Calculated formation energy and volume per atom of crystals of two elements

Below are the formation energy and volume per atom of 19 crystals of two elements, each obtained from an SCAN+rVV10 calculation in VASP.

```
crystal     structure  formation energy (eV/atom)  volume per atom (Å³)
Te2C           rutile                       1.226                  35.5
AsS         NiAs type                       0.242                  18.3
Au3Rh      Cu3Au type                       0.144                  16.0
MnAg3      Cu3Au type                       0.063                  16.6
Sb2Te5           C2/m                       0.049                  35.5
CoSn2          I4/mcm                       0.039                  17.7
AsS              C2/c                      -0.211                  25.0
FeS         rock salt                      -0.328                  15.3
PbS2           I4/mcm                      -0.413                  23.4
CuO          P4_2/mmc                      -0.794                  10.7
Al2Ir    antifluorite                      -0.892                  16.4
Al2Pt    antifluorite                      -1.159                  16.7
TiN           WC type                      -1.713                   9.8
YN           P6_3/mmc                      -1.968                  17.0
GeF3            Fm-3m                      -2.412                  16.1
SiO2           C222_1                      -3.094                  14.4
Ta2O5            Cmmm                      -3.095                  13.7
SiO2           P3_221                      -3.113                  12.3
HfO2           Pca2_1                      -3.950                  10.8
```

HfO2 sits at the bottom in formation energy with -3.950 eV/atom. Te2C sits at the top with 1.226 eV/atom. A higher formation energy mostly goes with a larger volume per atom in this table.

One case against the trend: for Au3Rh the formation energy is 0.144 eV/atom and the volume per atom is 16.0 Å³, for PbS2 the formation energy is -0.413 eV/atom and the volume per atom is 23.4 Å³. The higher formation energy here comes with the smaller volume per atom. FeS and YN also go against the tendency. The formation energy of FeS is higher (-0.328 eV/atom vs. -1.968 eV/atom), but its volume per atom (15.3 Å³) is smaller than that of YN (17.0 Å³). Mean formation energy: -2.809 eV/atom for the 5 crystals that contain oxygen, -0.524 eV/atom for the rest.